**Crystals of three elements and their computed minimum direct gaps**

For 12 crystals of three elements I ran WC calculations in Quantum ESPRESSO. The table shows the resulting minimum direct gaps. I took the crystal structures from an earlier relaxation with PBE+D3(BJ) and did not relax them again. I didn't compute the mean atomic mass. It is simply worked out from the formula.

\begin{tabular}{lrr}
\hline
crystal & minimum direct gap (eV) & mean atomic mass (u) \\
\hline
PbBi6Te10 (R-3m) & 0.263 & 161.0 \\
HfSeS (P2\_1/m) & 0.692 & 96.5 \\
Ga2SeS (P3m1) & 0.958 & 62.6 \\
LaBiO3 (Pmm2) & 1.660 & 79.2 \\
MgCdCl4 (C2/m) & 3.957 & 46.4 \\
ScBiO3 (Pmm2) & 1.133 & 60.4 \\
Hf2TiS6 (C2/m) & 0.404 & 66.4 \\
ZrPCl (P3m1) & 1.865 & 52.5 \\
WSeS (P3m1) & 1.286 & 98.3 \\
In2SeS (P3m1) & 0.381 & 85.2 \\
GaInSe2 (P-6m2) & 0.278 & 85.6 \\
GaInS2 (P-6m2) & 0.846 & 62.2 \\
\hline
\end{tabular}

The minimum direct gap ranges from 0.263 eV for PbBi6Te10 up to 3.957 eV for MgCdCl4. I see a tendency for a higher mean atomic mass to come with a smaller minimum direct gap, with a few entries that don't follow it. I'd point to WSeS and Hf2TiS6 as one exception. The mean atomic mass is 98.3 u for WSeS and 66.4 u for Hf2TiS6, while the minimum direct gap is 1.286 eV for WSeS and 0.404 eV for Hf2TiS6, so the minimum direct gap of WSeS is larger despite its higher mean atomic mass. LaBiO3 and GaInS2 break the trend as well. LaBiO3 has the higher mean atomic mass of the two (79.2 u vs. 62.2 u), but its minimum direct gap of 1.660 eV is larger than the 0.846 eV I get for GaInS2.